Calculated with r2SCAN in VASP, the net spin moment per atom, degree of spin polarisation near the Fermi level and density of states near the Fermi level of 9 crystals of space group F-43m are collected in the table below. Structures come from a prior relaxation with PBE. Unlike the other columns, the mean atomic mass follows directly from the formula.

| crystal | net moment per atom (μB) | mean atomic mass (u) | degree of spin polarisation (%) | DOS within 0.2 eV of the Fermi level (states/eV per atom) |
|---|---|---|---|---|
| MnCoNiPb | 1.502 | 94.9 | 46 | 0.2 |
| GaNiPtRe | 0.460 | 127.4 | 22 | 0.8 |
| TaNbCo4 | 1.060 | 84.9 | 14 | 0.7 |
| BaLiTiH6 | 0.111 | 22.0 | 100 | 0.7 |
| MnCoNiSi | 1.466 | 50.2 | 8 | 0.3 |
| BaSrDySbO6 | 0.500 | 60.5 | 100 | 0.7 |
| MnCoNiSn | 1.490 | 72.8 | 30 | 0.2 |
| MnAlNiSn | 0.998 | 64.8 | 12 | 0.4 |
| MnCoNiGe | 1.490 | 61.3 | 27 | 0.3 |

The largest net spin moment per atom in the table belongs to MnCoNiPb, at 1.502 μB, and the smallest to BaLiTiH6, at 0.111 μB. In most pairs, the crystal with the larger net spin moment per atom has the lower density of states near the Fermi level. Compare GaNiPtRe with BaLiTiH6: the net spin moment per atom is 0.460 μB against 0.111 μB, while the density of states near the Fermi level is 0.8 states/eV per atom against 0.7 states/eV per atom, so GaNiPtRe has the higher density of states near the Fermi level despite the larger net spin moment per atom. Averaged over the 5 crystals that contain cobalt, the net spin moment per atom is 1.402 μB, against 0.517 μB for the rest.